Volume per atom and density of crystals that contain gallium

The table lists the volume per atom and density of 7 crystals that contain gallium, calculated with MACE-MPA-0 in MACE 0.3.16. Unlike the other columns, the mean atomic mass is taken from the formula.

```
crystal	mean atomic mass (u)	volume per atom (Å³)	density (g/cm³)
AlGa2BN4 (Pm)	29.2	9.797	4.9
Sc2GaN3 (I4/mmm)	33.6	11.069	5.0
NaAlGaAgO4 (P3m1)	36.4	12.046	5.0
Al2GaInN4 (Pm)	36.8	12.153	5.0
Al6GaP7 (R3m)	32.0	20.719	2.6
Mg2GaIn (F222)	58.3	21.972	4.4
GaCuAsCl (Cc)	60.9	24.044	4.2
```

Of all entries, GaCuAsCl has the largest volume per atom (24.044 Å³) and AlGa2BN4 the smallest volume per atom (9.797 Å³). Crystals with a larger volume per atom mostly have a higher mean atomic mass as well.

Not all crystals follow this. Al6GaP7 has a larger volume per atom than NaAlGaAgO4 (20.719 Å³ against 12.046 Å³) but a lower mean atomic mass (32.0 u against 36.4 u). Averaged over the 3 crystals that contain nitrogen, the volume per atom is 11.006 Å³. For the others it is 19.695 Å³.